Calculations with r2SCAN in the unnamed plane-wave code were carried out for 10 crystals that contain tungsten, and the resulting Poisson's ratio, bulk modulus, formation energy and elastic constant C44 are tabulated below.

```
crystal    structure  Poisson's ratio  bulk modulus (GPa)  formation energy (eV/atom)  C44 (GPa)
TiWSiC3         P3m1           0.3820                 211                        0.02       16.4
Ti3W5            R32           0.4081                 229                        0.08       65.3
TiAl10W         P312           0.2343                 120                       -0.20       90.0
TaW7           P-4m2           0.3097                 301                        0.07       90.8
Al5RhWMo      P4/mmm           0.3144                 171                       -0.20      100.6
TiAl2W3C2       P3m1           0.2532                 201                       -0.27      153.1
WSiGe           I4mm           0.1737                 210                       -0.06      186.0
VWN2           P-6m2           0.2336                 369                       -0.83      199.1
TiWC2         P4/mmm           0.2139                 332                       -0.55      200.6
WC           WC type           0.2046                 404                       -0.23      315.8
```

Of the crystals listed, Ti3W5 has the highest formation energy (0.08 eV/atom), while VWN2 has the lowest formation energy (-0.83 eV/atom). The formation energy and the elastic constant C44 are seen to move in opposite directions in most cases, so that crystals with a higher formation energy tend to show a lower elastic constant C44. Exceptions do occur. For WC, a formation energy of -0.23 eV/atom is found together with an elastic constant C44 of 315.8 GPa, and for VWN2, a formation energy of -0.83 eV/atom together with an elastic constant C44 of 199.1 GPa. Thus WC has the higher formation energy, but its elastic constant C44 is higher.